Below are 18 germanium-doped crystals with their distance to the site's neighbours, substitution energy and change in volume per atom, all calculated with PET-OMat-S using UPET.

| crystal | crystal structure | defect | mean distance to neighbours (Å) | substitution energy (eV) | change in volume (%) |
|---|---|---|---|---|---|
| HgSiN2 | R3m | Ge-doped, cell of 28 atoms | 1.757 | 1.61 | 1.668 |
| LiPF6 | R-3 | Ge-doped, +3% biaxial strain in the (0001) plane, cell of 32 atoms | 1.817 | 3.48 | 2.185 |
| Al3Ga3In2N8 | Pm | Ge-doped, cell of 32 atoms | 1.935 | 2.98 | 0.499 |
| ScAlMgO4 | R3m | Ge-doped, +0.5% biaxial strain in the (0001) plane, cell of 28 atoms | 1.938 | 5.01 | 1.091 |
| BeS | zinc blende | Ge-doped, cell of 54 atoms | 2.287 | 5.53 | 0.961 |
| HfNi2Si2 | I4/mmm | Ge-doped, cell of 45 atoms | 2.333 | 0.74 | 0.478 |
| Al2SbAs | P-4m2 | Ge-doped, cell of 32 atoms | 2.492 | 1.26 | 0.420 |
| AlGa2As3 | Cm | Ge-doped, cell of 24 atoms | 2.520 | 1.30 | 0.821 |
| Ga2InAs3 | Cmc2_1 | Ge-doped, cell of 24 atoms | 2.531 | 0.93 | 0.856 |
| MnPtSb | half-Heusler | Ge-doped, cell of 24 atoms | 2.615 | 0.20 | -1.502 |
| Ga3In5Ir4 | P-43m | Ge-doped, cell of 24 atoms | 2.635 | 0.21 | 0.056 |
| ZrTi3Si8 | Amm2 | Ge-doped, cell of 36 atoms | 2.651 | 0.26 | 0.492 |
| WMoSi4 | P2 | Ge-doped, cell of 36 atoms | 2.662 | 0.77 | 0.557 |
| ZnSe | wurtzite | Ge-doped, cell of 36 atoms | 2.700 | 1.78 | 1.836 |
| HfTi3Si8 | C222 | Ge-doped, cell of 24 atoms | 2.729 | 0.27 | 0.847 |
| ZrPt3Si4 | Pm | Ge-doped, cell of 32 atoms | 2.760 | 0.16 | 0.731 |
| Zr2Si | I4/mcm | Ge-doped, cell of 24 atoms | 2.821 | 0.18 | 0.450 |
| GaIn2Te3 | P-3m1 | Ge-doped, cell of 24 atoms | 3.030 | 0.22 | 0.030 |

Crystals with a larger change in volume per atom mostly have a higher substitution energy. Ge-doped ZrPt3Si4 breaks this tendency: its change in volume per atom is larger than that of Ge-doped Al2SbAs (0.731 % against 0.420 %), yet its substitution energy is lower (0.16 eV against 1.26 eV). Ge-doped Al3Ga3In2N8 and Ge-doped ZrTi3Si8 nearly match in change in volume per atom (0.499 %, 0.492 %). In substitution energy they clearly do not (2.98 eV, 0.26 eV). The change in volume per atom ranges from -1.502 % for Ge-doped MnPtSb to 2.185 % for Ge-doped LiPF6. All defects are neutral. Their energies refer to atoms exchanged with the pure elements.